Computed band gap, formation energy and maximum atomic spin moment of crystals of space group P-3m1 that contain oxygen

Here are band gap, formation energy and maximum atomic spin moment for 10 crystals of space group P-3m1 that contain oxygen. The calculations used PBE and were carried out in GPAW.

\begin{tabular}{lrrr}
\hline
crystal & band gap (eV) & formation energy (eV/atom) & max. spin moment of an atom (μB) \\
\hline
La3TiAl2O9 & 0.00 & -3.184 & 0.56 \\
La3Ti2AlO9 & 0.00 & -3.158 & 0.30 \\
LaTiO3 & 0.00 & -2.832 & 0.80 \\
HfV2O6 & 0.00 & -2.415 & 1.10 \\
Ba2MnCrO6 & 0.00 & -2.271 & 2.24 \\
ScCrAu2O4 & 1.06 & -1.700 & 2.75 \\
ScFeAu2O4 & 0.00 & -1.432 & 3.93 \\
HfZnCu2O4 & 0.00 & -1.389 & 0.00 \\
ScNiAu2O4 & 0.00 & -1.323 & 0.91 \\
ZnCu2SiO4 & 0.00 & -0.946 & 0.00 \\
\hline
\end{tabular}

The formation energy ranges from -3.184 eV/atom for La3TiAl2O9 to -0.946 eV/atom for ZnCu2SiO4. Sorting by band gap gives no clear order in formation energy. For the 3 crystals that contain lanthanum, the formation energy averages -3.058 eV/atom. For all others it averages -1.639 eV/atom.